Crystals of three elements: shear modulus and elastic constant C12

Here are shear modulus and elastic constant C12 for 10 crystals of three elements. The calculations used WC and were carried out in SIESTA.

```
crystal          structure  shear modulus (GPa)  C12 (GPa)
ScInN2              P4/mmm                120.1      78.99
Mg3ZnO4               R-3m                111.5      79.92
BaTaO3    cubic perovskite                104.3     101.30
GaCuTe2              I-42d                 25.6      43.83
NaSbSe2               R-3m                 22.9      23.14
Zn2TeSe                R3m                 22.8      41.21
BaCu2Se2            I4/mmm                 22.4      25.14
LaH2F               P6/mmm                 18.6      28.26
Mg2TeSe                R3m                 12.8      33.09
Na3SI                Pm-3m                 12.4       6.77
```

Crystals with a higher elastic constant C12 mostly have a higher shear modulus as well. Mg2TeSe and NaSbSe2 run against this tendency. The elastic constant C12 of Mg2TeSe is higher, at 33.09 GPa against 23.14 GPa. Yet its shear modulus is lower, at 12.8 GPa against 22.9 GPa. For the 4 crystals that contain selenium, the shear modulus averages 20.2 GPa. For all others it averages 65.4 GPa. The shear modulus ranges from 12.4 GPa for Na3SI to 120.1 GPa for ScInN2.